# Crystals of space group C222 that contain gold: mean nearest-neighbour distance, formation energy and density

Below are mean nearest-neighbour distance, formation energy and density for 10 crystals of space group C222 that contain gold, as obtained from calculations with PBEsol in VASP 6.6.1.

\begin{tabular}{lrrr}
\hline
crystal & mean nearest-neighbour distance (Å) & formation energy (eV/atom) & density (g/cm³) \\
\hline
CuAuSn8 & 2.773 & -0.0746 & 8.34 \\
Sr2AuPd3Ge4 & 2.677 & -0.6825 & 8.24 \\
AgAuSn8 & 2.860 & -0.0721 & 8.36 \\
In4AuPdSb4 & 2.790 & -0.1293 & 8.53 \\
AuPdPb4Sb4 & 2.847 & -0.0529 & 10.20 \\
AgAuPb8 & 2.935 & 0.0152 & 11.56 \\
Ca2Au3PdSi4 & 2.575 & -0.6256 & 8.15 \\
Ca2AuPd3Si4 & 2.565 & -0.7697 & 6.75 \\
In8CdAu & 2.845 & -0.0325 & 8.13 \\
CdAuSn8 & 2.879 & -0.0486 & 8.14 \\
\hline
\end{tabular}

The data show a tendency for formation energy to increase with mean nearest-neighbour distance: entries with a larger mean nearest-neighbour distance mostly have a higher formation energy. AgAuSn8 and In8CdAu do not follow this tendency. AgAuSn8 has the larger mean nearest-neighbour distance (2.860 Å against 2.845 Å), but its formation energy is lower (-0.0721 eV/atom against -0.0325 eV/atom). The largest mean nearest-neighbour distance in the table belongs to AgAuPb8 (2.935 Å), the smallest to Ca2AuPd3Si4 (2.565 Å).